## Table of minimum direct gaps for crystals that contain lead

This table gives the minimum direct gaps of 10 crystals that contain lead as calculated with MS2 in GPAW. Structural relaxation was not part of these runs. It had been done before, with PBEsol. The mean atomic mass is given for reference and is obtained from the formula alone.

| crystal | mean atomic mass (u) | minimum direct gap (eV) |
|---|---|---|
| Pb3TeSeS (P3m1) | 143.37 | 0.44 |
| KPbBr3 (cubic perovskite) | 97.20 | 1.60 |
| RbPbBr3 (cubic perovskite) | 106.48 | 1.62 |
| CsPbCl3 (cubic perovskite) | 89.29 | 2.05 |
| In2PbO4 (Ama2) | 71.55 | 2.55 |
| SnPbO3 (P4mm) | 74.78 | 2.67 |
| SnPbO3 (cubic perovskite) | 74.78 | 3.04 |
| SiPbO3 (cubic perovskite) | 56.66 | 3.17 |
| PbCl2 (rutile) | 92.70 | 3.26 |
| Al2PbO4 (Ama2) | 46.45 | 4.04 |

In the minimum direct gap column, the top value is found for Al2PbO4 and the bottom value for Pb3TeSeS, 4.04 eV and 0.44 eV respectively. In most pairs of crystals, the one with the higher mean atomic mass has the smaller minimum direct gap. Compare PbCl2 with In2PbO4: although PbCl2 has the higher mean atomic mass, 92.70 u as opposed to 71.55 u, its minimum direct gap (3.26 eV) is larger than that of In2PbO4 (2.55 eV).